The table lists the mean nearest-neighbour distance and formation energy of 11 crystals that contain manganese, calculated with PET-OMat-S in UPET 0.3.1. The mean atomic mass column is obtained from the formula, not from the calculations.

```
crystal,structure,mean nearest-neighbour distance (Å),formation energy (eV/atom),mean atomic mass (u)
Ta2MnCrW2,C2/m,2.66,-0.05,139.42
MnFe2Ni2Pt3,Cmmm,2.62,-0.19,108.66
Mn2CoPd,P4/mmm,2.56,-0.10,68.81
MnFe2Ni12Pd,R-3m,2.50,-0.06,61.09
Mn2NiSi,I-4m2,2.49,-0.34,49.16
Mn3ZnSe3S,Pm,2.47,-0.50,62.40
Mn2Fe3Co7,Fmmm,2.44,0.05,57.50
Mn4Fe7RhSi4,P-43m,2.41,-0.37,51.62
MnCrNi2As2,Pm,2.38,-0.14,62.36
Mn6AlBSb,P-6,2.30,-0.07,54.35
MnB2,P6/mmm,1.91,-0.28,25.52
```

The mean nearest-neighbour distance ranges from 1.91 Å for MnB2 to 2.66 Å for Ta2MnCrW2. Crystals with a higher mean atomic mass mostly have a larger mean nearest-neighbour distance as well. The tendency does not hold for MnCrNi2As2 and Mn2NiSi. Although MnCrNi2As2 has the higher mean atomic mass of the two (62.36 u, 49.16 u), its mean nearest-neighbour distance of 2.38 Å is smaller than the 2.49 Å of Mn2NiSi.